The table lists the band gap and mean nearest-neighbour distance of 9 crystals of space group I-42d, calculated with AM05 in VASP. The mean atomic mass in the table is taken from the chemical formula, not from the calculations.

```json
[
  {"crystal": "AlCuS2", "mean atomic mass (u)": 38.66, "band gap (eV)": 1.822, "mean nearest-neighbour distance (Å)": 2.27},
  {"crystal": "CdPbAs2", "mean atomic mass (u)": 117.36, "band gap (eV)": 0.000, "mean nearest-neighbour distance (Å)": 2.67},
  {"crystal": "GaAlN2", "mean atomic mass (u)": 31.18, "band gap (eV)": 2.933, "mean nearest-neighbour distance (Å)": 1.91},
  {"crystal": "AlAgSe2", "mean atomic mass (u)": 73.20, "band gap (eV)": 1.149, "mean nearest-neighbour distance (Å)": 2.46},
  {"crystal": "SiO2", "mean atomic mass (u)": 20.03, "band gap (eV)": 5.889, "mean nearest-neighbour distance (Å)": 1.62},
  {"crystal": "SnSe2", "mean atomic mass (u)": 92.22, "band gap (eV)": 1.382, "mean nearest-neighbour distance (Å)": 2.55},
  {"crystal": "SiPbAs2", "mean atomic mass (u)": 96.28, "band gap (eV)": 0.000, "mean nearest-neighbour distance (Å)": 2.52},
  {"crystal": "LiPN2", "mean atomic mass (u)": 16.48, "band gap (eV)": 3.710, "mean nearest-neighbour distance (Å)": 1.75},
  {"crystal": "MgSiAs2", "mean atomic mass (u)": 50.56, "band gap (eV)": 1.141, "mean nearest-neighbour distance (Å)": 2.43}
]
```

The 3 crystals that contain arsenic have a mean band gap of 0.380 eV, the others one of 2.814 eV. Across the table, the mean atomic mass generally falls as the band gap rises. SnSe2 and MgSiAs2 run against this tendency: SnSe2 has the larger band gap (1.382 eV against 1.141 eV), yet its mean atomic mass is higher (92.22 u against 50.56 u).